## Overview of the band gaps of crystals of space group P-43m that contain arsenic

For 8 crystals of space group P-43m that contain arsenic, I calculated the band gaps with GLLB-SC as implemented in GPAW 26.7.0. The results are collected in the following table. All calculations used structures that had previously been relaxed with PBEsol. Unlike the other columns, the mean atomic mass was not calculated but obtained from the formula.

| crystal | band gap (eV) | mean atomic mass (u) |
|---|---|---|
| AlB3As4 | 1.2 | 44.9 |
| Al4AsP3 | 2.3 | 34.5 |
| Al3BAs4 | 1.0 | 48.9 |
| GaAl3As4 | 1.9 | 56.3 |
| Ga3AlAs4 | 1.5 | 67.0 |
| Ga4AsP3 | 2.1 | 55.8 |
| Al3InAs4 | 2.4 | 61.9 |
| Ga4As3P | 1.5 | 66.8 |

In this set, the band gap is largest for Al3InAs4 and smallest for Al3BAs4. The band gap and the mean atomic mass do not appear to be related in any clear way here.